This entry collects 7 crystals of two elements. For each one I list the density, band gap and mean nearest-neighbour distance, calculated in GPAW at the revPBE+D3(BJ) level.

```
crystal             density (g/cm³)  band gap (eV)  mean nearest-neighbour distance (Å)
SnS2 (CdI2 type)               4.69          1.131                                 2.57
LaHg (CsCl type)               9.85          0.000                                 3.34
AlH3 (Fd-3m)                   1.12          3.377                                 1.71
AlCu (P4/mmm)                  5.98          0.000                                 2.54
GaP (wurtzite)                 4.10          1.470                                 2.36
GeO2 (I4_1/amd)                5.42          2.187                                 1.89
ZnTe (zinc blende)             5.81          1.499                                 2.62
```

Where the band gap is larger, the density is usually lower. The rule is not strict. Compare GeO2 and GaP. The band gap of GeO2 is larger (2.187 eV against 1.470 eV), and still its density is higher (5.42 g/cm³ against 4.10 g/cm³).

revPBE+D3(BJ) tends to give band gaps smaller than the measured values.